The table lists the maximum atomic spin moments of 16 crystals that contain magnesium, calculated with PBEsol in GPAW 26.7.0. The mean atomic mass is not a calculated result. It follows from the chemical formula.

| crystal | mean atomic mass (u) | max. spin moment of an atom (μB) |
|---|---|---|
| Mg3CoF8 (Cmmm) | 24 | 2.626 |
| MgCoF4 (Cmmm) | 27 | 2.626 |
| Mg2ZnCoF8 (P-1) | 27 | 2.622 |
| MgMnO2 (P3m1) | 28 | 4.291 |
| MgMnO2 (P2_1/m) | 28 | 4.204 |
| MgSc4NiO8 (F-43m) | 28 | 1.554 |
| MgCuO2 (P-6m2) | 30 | 0.230 |
| MgFe2O3 (I4/mmm) | 31 | 3.510 |
| MgFe4NiO8 (F-43m) | 31 | 1.113 |
| MgCu2O3 (Cmc2_1) | 33 | 0.475 |
| MgMn (CsCl type) | 40 | 3.189 |
| MgMnCdO3 (P3m1) | 40 | 4.217 |
| Sr3MgFe2O6 (P4/mmm) | 41 | 2.861 |
| MgCo3C (Pm-3m) | 43 | 0.381 |
| LaMg2Mn (P4/mmm) | 61 | 3.420 |
| Mg2Mn3AlTe8 (R-3m) | 90 | 3.548 |

Across these crystals, the maximum atomic spin moment varies without a clear dependence on the mean atomic mass. Averaged over the 6 crystals that contain manganese, the maximum atomic spin moment is 3.812 μB. For the remaining crystals it is 1.800 μB.